Crystals that contain tellurium compared by lattice thermal conductivity at 300 K, Debye temperature and minimum direct gap

The table lists lattice thermal conductivity at 300 K, Debye temperature and minimum direct gap for 6 crystals that contain tellurium. All values were calculated with PBEsol in the unnamed plane-wave code.

| crystal | lattice thermal conductivity at 300 K (W/(m K)) | elastic Debye temperature (K) | minimum direct gap (eV) |
|---|---|---|---|
| ZnCd5Te4Se2 (P3m1) | 3.6 | 172.3 | 0.3 |
| MgHgTe2 (P3m1) | 2.0 | 148.1 | 0.3 |
| InTlTe2 (I4/mcm) | 0.5 | 149.8 | 0.4 |
| SnPb3Te4 (C2/m) | 1.8 | 194.8 | 0.4 |
| MgZn3Te2Se2 (P3m1) | 6.3 | 225.9 | 0.4 |
| MgZn5Te6 (Pmm2) | 12.2 | 214.9 | 1.3 |

Sorting by lattice thermal conductivity at 300 K roughly sorts by Debye temperature too. The crystals with a higher lattice thermal conductivity at 300 K mostly show a higher Debye temperature. The trend fails for ZnCd5Te4Se2 and SnPb3Te4. By lattice thermal conductivity at 300 K, ZnCd5Te4Se2 is ahead: 3.6 W/(m K) against 1.8 W/(m K). By Debye temperature, the result is lower for ZnCd5Te4Se2: 172.3 K against 194.8 K.

The highest Debye temperature belongs to MgZn3Te2Se2, at 225.9 K. The lowest belongs to MgHgTe2, at 148.1 K. Mean Debye temperature: 204.4 K for the 3 crystals that contain zinc, 164.2 K for all others.